For 16 crystals that contain zirconium, the density and mean nearest-neighbour distance were calculated with VASP at the LDA level and are given in the table.

| crystal | structure | density (g/cm³) | mean nearest-neighbour distance (Å) |
|---|---|---|---|
| ZrHfSiO6 | P2 | 3.6 | 1.7569 |
| ZrTiO4 | P2_1 | 5.5 | 1.9770 |
| ZrTiC2 | P6_3mc | 4.9 | 2.0203 |
| ZrH2 | fluorite | 5.8 | 2.0526 |
| Sr2ZrTiO6 | P4/mmm | 5.4 | 2.1238 |
| Zr3MoN4 | P-6m2 | 8.0 | 2.2066 |
| Li5ZrAs2N | P4/mmm | 3.7 | 2.2200 |
| BaSrZrHfO6 | F-43m | 7.0 | 2.2213 |
| Ba4ZrSnO8 | C2/m | 6.5 | 2.2229 |
| ZrTaC2 | R-3m | 10.6 | 2.2439 |
| Zr2CO | R-3m | 7.2 | 2.2735 |
| ZrTeO | P2_13 | 7.3 | 2.3659 |
| Zr2AsN | P4/mmm | 7.1 | 2.5062 |
| ZrAgGe2 | P4/nmm | 8.3 | 2.7252 |
| ZrTiGe2 | P-6m2 | 6.9 | 2.7334 |
| ZrAlPb2 | Pmma | 9.6 | 2.9838 |

The density ranges from 3.6 g/cm³ for ZrHfSiO6 to 10.6 g/cm³ for ZrTaC2. A higher density usually goes together with a larger mean nearest-neighbour distance in this table. Zr3MoN4 has a higher density than ZrTiGe2 (8.0 g/cm³ against 6.9 g/cm³), but its mean nearest-neighbour distance is smaller (2.2066 Å against 2.7334 Å).